Computed density and volume per atom for a set of crystals that contain caesium

Here we look at 12 crystals that contain caesium. Their density and volume per atom, as listed below, are results of calculations with PBE, performed in the unnamed code. Unlike the other columns, the mean atomic mass does not come from the calculations but from the formula of each crystal.

| crystal | density (g/cm³) | volume per atom (Å³) | mean atomic mass (u) |
|---|---|---|---|
| CsSrMg6 (Amm2) | 2.28 | 33.3 | 46 |
| Cs2NbSi6 (R-3) | 3.06 | 31.8 | 59 |
| Cs2AgBiF6 (Fm-3m) | 5.33 | 21.7 | 70 |
| CsBe (P4/mmm) | 2.78 | 42.5 | 71 |
| CsCr3 (Cu3Au type) | 4.32 | 27.7 | 72 |
| Cs2Cl3 (P-3m1) | 2.82 | 43.8 | 74 |
| CsSc (P6/mmm) | 2.54 | 58.2 | 89 |
| CsRuSe3 (cubic perovskite) | 5.87 | 26.6 | 94 |
| CsAg2 (P4/nmm) | 5.82 | 33.2 | 116 |
| CsSn2 (R-3m) | 4.52 | 45.3 | 123 |
| Cs2In (R-3m) | 2.74 | 76.9 | 127 |
| CsRe2 (I4_1/amd) | 10.39 | 26.9 | 168 |

Among these crystals, the volume per atom is largest for Cs2In and smallest for Cs2AgBiF6, with values of 76.9 Å³ and 21.7 Å³ respectively. Broadly speaking, the volume per atom decreases as the density increases in this set, so that a higher density generally means a smaller volume per atom.

Not every crystal fits this picture. For CsSn2 the density is 4.52 g/cm³, which is higher than the 2.28 g/cm³ of CsSrMg6, but for CsSrMg6 the volume per atom is 33.3 Å³, and that of CsSn2, 45.3 Å³, is larger. CsSn2 is denser than CsSrMg6 even though its volume per atom is larger. The reason is that its atoms are heavier on average, with a mean atomic mass of 123 u against 46 u. Density is the mean atomic mass divided by the volume per atom, so the heavier atoms more than make up for the extra volume.